### Crystals of the WC type that contain nitrogen: lattice parameter c and volume per atom

Below are 8 crystals of the WC type that contain nitrogen. For each one, the table shows the lattice parameter c and volume per atom that come out of our TPSS calculations in VASP.

| crystal | c (Å) | volume per atom (Å³) |
|---|---|---|
| TaN | 2.90 | 10.9 |
| MoN | 2.87 | 10.2 |
| TiN | 2.70 | 9.8 |
| InN | 2.94 | 13.3 |
| NbN | 2.89 | 10.9 |
| CrN | 2.60 | 8.0 |
| VN | 2.65 | 8.6 |
| WN | 2.93 | 10.4 |

Of all these crystals, CrN shows the smallest volume per atom at 8.0 Å³, while InN reaches 13.3 Å³, the largest volume per atom here. When the volume per atom goes up, the lattice parameter c mostly goes up with it. Not every pair follows it. NbN has a volume per atom of 10.9 Å³ and WN one of 10.4 Å³, but the lattice parameter c of NbN is 2.89 Å, which is smaller than the 2.93 Å of WN. The volume per atom increases all the way along this series, where only one element moves down its group: CrN 8.0 Å³, MoN 10.2 Å³, WN 10.4 Å³.